Listed below are the Fermi velocity, net spin moment per atom and degree of spin polarisation near the Fermi level of 12 crystals of space group Cmmm, as calculated using WC and the FLEUR MaX-R8.1 code. Prior to these calculations, the geometries were relaxed with PBE.

| crystal | mean Fermi velocity (×10⁵ m/s) | net moment per atom (μB) | degree of spin polarisation (%) |
|---|---|---|---|
| Co3Ir | 2.9 | 1.28 | 41 |
| Co3Pd | 2.8 | 1.40 | 77 |
| RuOs | 4.7 | 0.48 | 11 |
| MnRu | 3.3 | 1.51 | 43 |
| Co3Ru | 2.7 | 1.13 | 25 |
| Co3Rh | 2.8 | 1.41 | 55 |
| Co3Cu | 2.6 | 1.24 | 72 |
| CoAg | 3.2 | 0.88 | 74 |
| ZrV | 3.3 | 0.45 | 8 |
| CoRu | 3.3 | 1.17 | 21 |
| Fe3Co | 3.5 | 2.29 | 10 |
| Ni3Pd | 2.8 | 0.53 | 66 |

Of all entries, RuOs shows the highest Fermi velocity, 4.7 ×10⁵ m/s, and Co3Cu the lowest, 2.6 ×10⁵ m/s. The data indicate an inverse tendency: where the Fermi velocity is higher, the degree of spin polarisation near the Fermi level is mostly lower. One departure from the trend involves CoAg and Co3Ru: CoAg has the higher Fermi velocity of the two (3.2 ×10⁵ m/s versus 2.7 ×10⁵ m/s) but the higher degree of spin polarisation near the Fermi level (74 % versus 25 %).